For 10 sheets that contain tellurium, the energy above the bulk, layer spacing, density of states near the Fermi level and band gap were calculated with r2SCAN+D3(BJ), using VASP, and are given in the following table.

```
crystal	energy above the bulk (J/m²)	layer spacing (Å)	DOS within 0.2 eV of the Fermi level (states/eV per atom)	band gap (eV)
PtTe	0.745	6.7627	0.455	0.000
TiMoTe4	0.578	6.7116	0.602	0.000
NbWTe2S2	0.545	6.4469	0.580	0.000
Ti2PTe2	0.443	9.6523	0.396	0.000
CuTe	0.435	7.0517	0.351	0.000
W2Te3S	0.432	7.0434	0.151	0.000
TaPtTe5	0.416	6.7677	0.237	0.000
GeTeSe	0.361	6.5966	0.505	0.000
HfSnTe2S2	0.315	6.5474	0.140	0.000
HfSnTe2Se2	0.302	6.6600	0.173	0.000
```

The energy above the bulk ranges from 0.302 J/m² for HfSnTe2Se2 to 0.745 J/m² for PtTe. The density of states near the Fermi level and the energy above the bulk tend to rise together across the table. The tendency does not hold for GeTeSe and CuTe. With a density of states near the Fermi level of 0.505 states/eV per atom, GeTeSe exceeds CuTe (0.351 states/eV per atom), but the energy above the bulk of GeTeSe, 0.361 J/m², is lower than that of CuTe, 0.435 J/m². Likewise, NbWTe2S2 has a higher density of states near the Fermi level than PtTe, at 0.580 states/eV per atom compared with 0.455 states/eV per atom, but the energy above the bulk of NbWTe2S2 (0.545 J/m²) is lower than that of PtTe (0.745 J/m²).